We report here the formation energy, minimum direct gap, volume per atom and effective hole mass of 18 crystals of space group I-4 that contain phosphorus, as calculated at the r2SCAN level in the unnamed plane-wave code. The calculations say nothing about the synthesisability of these crystals, some of which have been proposed only on paper.

```
crystal    formation energy (eV/atom)  minimum direct gap (eV)  volume per atom (Å³)  hole mass (mₑ)
AlPO4                         -2.8549                    6.500                  15.4             4.4
CsP4F13                       -2.5515                    5.133                  17.3             3.4
Li2CuPS4                      -0.8638                    2.393                  18.6             1.4
Al5AsP4                       -0.7236                    2.308                  21.0             0.3
Al4GaP5                       -0.7023                    2.402                  20.5             0.3
Zn2GaPN4                      -0.5941                    3.388                  10.6             1.0
MgCdSi2P4                     -0.4106                    1.726                  21.0             0.4
Be2SiSnP4                     -0.3601                    1.546                  18.2             0.3
CaCdSn2P4                     -0.3519                    1.124                  27.3             0.3
Zn2SiGeP4                     -0.3456                    1.659                  19.4             0.3
Zn2SiSnP4                     -0.3298                    1.769                  20.7             0.3
SrCdSn2P4                     -0.3224                    0.634                  28.0             0.3
CuAg2PS4                      -0.3149                    1.610                  19.9             0.9
MgCdSn2P4                     -0.2984                    1.319                  25.3             0.3
MgCdGe2P4                     -0.2882                    1.800                  22.2             0.3
Cd2SiSnP4                     -0.2312                    1.577                  23.3             0.3
CuAu2PS4                      -0.1293                    0.750                  19.6             0.7
MgCdPb2P4                     -0.1086                    0.309                  26.8             0.1
```

The formation energy broadly decreases as the minimum direct gap increases across the table. MgCdGe2P4 and Be2SiSnP4 depart from this pattern: with 1.800 eV against 1.546 eV, MgCdGe2P4 has the larger minimum direct gap, yet its formation energy of -0.2882 eV/atom is higher than the -0.3601 eV/atom found for Be2SiSnP4. Separating the table into the 3 crystals that contain aluminium and the others gives mean formation energies of -1.4269 eV/atom and -0.5000 eV/atom respectively. MgCdPb2P4 shows the highest formation energy (-0.1086 eV/atom) and AlPO4 the lowest (-2.8549 eV/atom). The series MgCdSi2P4 -0.4106 eV/atom, MgCdGe2P4 -0.2882 eV/atom, MgCdSn2P4 -0.2984 eV/atom, MgCdPb2P4 -0.1086 eV/atom differs only in one element, taken successively down a group, but the formation energy shows no monotonic trend along it.